# A table of point defects in crystals that contain sulfur with their substitution energy, distance to the site's neighbours and change in volume per atom

The table lists 10 point defects in crystals that contain sulfur with their substitution energy, distance to the site's neighbours and change in volume per atom, calculated with PBEsol in VASP 6.6.1.

| crystal | crystal structure | defect | substitution energy (eV) | mean distance to neighbours (Å) | change in volume (%) |
|---|---|---|---|---|---|
| CoS2 | Pa-3 | P-doped, cell of 24 atoms | -0.5 | 2.2261 | -0.6 |
| Cd4TeSeS2 | Pmm2 | Sb-doped, cell of 32 atoms | 2.2 | 2.7389 | 1.1 |
| Zn3HgTe2S2 | P3m1 | I-doped, cell of 48 atoms | 0.4 | 2.9239 | 1.4 |
| Nb2CS | P6_3/mmc | O-doped, cell of 32 atoms | -1.0 | 2.3974 | -0.4 |
| GaIn3S6 | R3 | Sn-doped, cell of 30 atoms | 0.7 | 2.6490 | 1.0 |
| Te2S | C2 | P-doped, cell of 24 atoms | 0.4 | 2.1050 | -3.0 |
| Zn2CdSeS2 | P3m1 | Au-doped, cell of 24 atoms | 2.3 | 2.4854 | 0.7 |
| Zn2SeS | P-4m2 | Bi-doped, −0.8% biaxial strain in the (001) plane, cell of 32 atoms | 3.2 | 2.5990 | 1.9 |
| Hg4Se3S | P3m1 | P-doped, cell of 32 atoms | 1.1 | 2.4566 | -0.5 |
| ZnIn2S4 | spinel | Li-doped, cell of 28 atoms | 0.1 | 2.4150 | 0.4 |

Of all entries, Bi-doped Zn2SeS has the largest change in volume per atom (1.9 %) and P-doped Te2S has the smallest (-3.0 %). Crystals with a larger distance to the site's neighbours mostly have a larger change in volume per atom as well. Sb-doped Cd4TeSeS2 and Bi-doped Zn2SeS go against this tendency: Sb-doped Cd4TeSeS2 has the larger distance to the site's neighbours (2.7389 Å against 2.5990 Å), yet its change in volume per atom, 1.1 %, is smaller than that of Bi-doped Zn2SeS, 1.9 %. The 4 crystals that contain zinc have a mean change in volume per atom of 1.1 %, the others one of -0.4 %. The defects are neutral, and their energies refer to atoms exchanged with the pure elements.